The maximum shift of a host atom and defect formation energy of hydrogen interstitials

The following table gives the maximum shift of a host atom and defect formation energy of 11 hydrogen interstitials. Every value in it was calculated with PET-OMAD-S in UPET.

| crystal | crystal structure | defect | max. shift of a host atom (Å) | defect formation energy (eV) |
|---|---|---|---|---|
| ScNbH2 | Pmmm | H interstitial, cell of 33 atoms | 0.10 | −0.81 |
| Li3Ag | Fm-3m | H interstitial, cell of 33 atoms | 0.31 | −0.23 |
| Si11C | Pm | H interstitial, cell of 25 atoms | 0.79 | −0.13 |
| Y8SbAs3Te4 | R-3m | H interstitial, cell of 33 atoms | 0.14 | −0.03 |
| BaSi2 | CdI2 type | H interstitial, cell of 28 atoms | 0.15 | 0.00 |
| Al12Mo | Im-3 | H interstitial, cell of 27 atoms | 0.02 | 0.15 |
| GaTlAsP | R3m | H interstitial, cell of 29 atoms | 0.22 | 0.61 |
| Re2C | P6_3/mmc | H interstitial, cell of 25 atoms | 0.03 | 0.72 |
| ScN | rock salt | H interstitial, cell of 33 atoms | 0.12 | 0.80 |
| Zr3HfCN3 | R3m | H interstitial, cell of 33 atoms | 0.10 | 1.07 |
| GaAlAs2 | Cm | H interstitial, cell of 33 atoms | 0.43 | 1.27 |

I find the largest maximum shift of a host atom for the H interstitial in Si11C, at 0.79 Å, and the smallest for the H interstitial in Al12Mo, at 0.02 Å. Here maximum shift of a host atom and defect formation energy do not follow each other in any obvious way. For the defect energies, atoms are exchanged with the pure elements, and the defects are neutral.